Using MACE 0.3.16 and MACE-MPA-0, we obtained the maximum shift of a host atom and outward shift of the neighbours of 15 point defects in crystals that contain arsenic, listed in the table that follows.

| crystal | crystal structure | defect | max. shift of a host atom (Å) | mean outward shift of neighbours (Å) |
|---|---|---|---|---|
| Al8SbAs7 | C2 | Al vacancy (site 2 of 4), cell of 31 atoms | 0.839 | -0.325 |
| InBSbAs | P3m1 | Sb-on-As antisite, cell of 36 atoms | 0.181 | 0.181 |
| Cu6As2P3Br3 | R3 | As vacancy (site 1 of 2), cell of 27 atoms | 2.039 | -0.469 |
| In4Sb3As | R3m | In vacancy (site 4 of 4), cell of 31 atoms | 0.363 | -0.361 |
| Al2AsP | P3m1 | Al vacancy (next to 1 As and 3 P), cell of 35 atoms | 0.316 | -0.127 |
| Mg2AsBr | R3m | Br vacancy, cell of 27 atoms | 0.700 | -0.501 |
| Ga2InAs2N | P3m1 | As vacancy (next to 4 Ga), cell of 23 atoms | 0.676 | -0.289 |
| GaIn3Sb2As2 | Pm | In vacancy (site 2 of 3), cell of 31 atoms | 0.579 | -0.488 |
| Al6Sb3As2P | Pm | As-on-Al antisite (site 4 of 6), cell of 48 atoms | 0.149 | 0.094 |
| Ga5As4P | Cm | As vacancy (site 4 of 4), cell of 29 atoms | 0.505 | -0.442 |
| Al3Sb2As | Imm2 | Al vacancy (next to 1 As and 3 Sb), cell of 29 atoms | 0.318 | -0.251 |
| In5As3P2 | Imm2 | In vacancy (next to 4 As), cell of 29 atoms | 0.320 | -0.310 |
| Al4AsP3 | Pm | Al vacancy (site 8 of 8), cell of 31 atoms | 0.374 | -0.185 |
| AlGa2As3 | P3m1 | Al vacancy, cell of 23 atoms | 0.276 | -0.245 |
| Ga4Sb2AsP | P3m1 | As-on-Sb antisite (site 2 of 2), cell of 32 atoms | 0.197 | -0.125 |

Of all the entries, the Sb-on-As antisite in InBSbAs reaches the largest outward shift of the neighbours (0.181 Å), while the Br vacancy in Mg2AsBr has the smallest outward shift of the neighbours (-0.501 Å). Crystals with a larger outward shift of the neighbours mostly show a smaller maximum shift of a host atom, although not every pair need follow this. The trend does not hold for the Al vacancy in Al8SbAs7 and the In vacancy in GaIn3Sb2As2. Although the outward shift of the neighbours of the Al vacancy in Al8SbAs7 is larger (-0.325 Å versus -0.488 Å), its maximum shift of a host atom (0.839 Å) is larger than that of the In vacancy in GaIn3Sb2As2 (0.579 Å).